For 9 crystals that contain nitrogen, the volume per atom and density were calculated with PBE using VASP, and the results are collected in the following table. The mean atomic mass listed in the table is obtained from the formula, not from the calculations.

| crystal | structure | mean atomic mass (u) | volume per atom (Å³) | density (g/cm³) |
|---|---|---|---|---|
| W3N2 | P1 | 116 | 12.94 | 14.87 |
| Zn3N4 | Pm-3m | 36 | 10.70 | 5.59 |
| GaN | WC type | 42 | 10.35 | 6.72 |
| HfAl2N3 | P6_3mc | 46 | 12.15 | 6.25 |
| Sc2AlN2 | P6/mmm | 29 | 16.32 | 2.95 |
| HfPd2N4 | spinel | 64 | 11.99 | 8.85 |
| GaAl3N4 | P-4m2 | 26 | 10.91 | 3.93 |
| GaAl3N4 | I4/mmm | 26 | 8.77 | 4.89 |
| PN | Cmmm | 22 | 17.04 | 2.19 |

On the whole, the mean atomic mass follows the density, with crystals of higher density mostly showing a higher mean atomic mass. Comparing GaAl3N4 (I4/mmm) with Sc2AlN2 shows a departure from the tendency: GaAl3N4 (I4/mmm) has the higher density (4.89 g/cm³ versus 2.95 g/cm³) but the lower mean atomic mass (26 u versus 29 u).

Sc2AlN2 is less dense than GaAl3N4 (I4/mmm) even though its atoms are heavier. The reason is that they take up more room, with a volume per atom of 16.32 Å³ against 8.77 Å³. Since density is the mean atomic mass divided by the volume per atom, the extra room more than offsets the extra mass. The density ranges from 2.19 g/cm³ for PN to 14.87 g/cm³ for W3N2.